# Table of band gap and elastic constant C13 for crystals of space group R-3m

The table lists the band gap and elastic constant C13 of 9 crystals of space group R-3m, which we calculate with r2SCAN in VASP.

| crystal | band gap (eV) | C13 (GPa) |
|---|---|---|
| YSc2InN4 | 1.11 | 94 |
| AlAg | 0.00 | 64 |
| Ti2Co3Ir3 | 0.00 | 140 |
| Al3GaH12 | 2.64 | 11 |
| MgHgO2 | 2.27 | 56 |
| Cs4TeS | 2.15 | 10 |
| MnS | 1.69 | 52 |
| CrB3 | 0.00 | 160 |
| TlAgO2 | 0.00 | 83 |

Cs4TeS gives the lowest elastic constant C13 we find in this table, 10 GPa, while CrB3 gives the highest elastic constant C13, 160 GPa. Crystals with a higher elastic constant C13 mostly have a smaller band gap. YSc2InN4 and AlAg go against this tendency. The elastic constant C13 of YSc2InN4 is higher (94 GPa against 64 GPa), yet its band gap is larger (1.11 eV against 0.00 eV).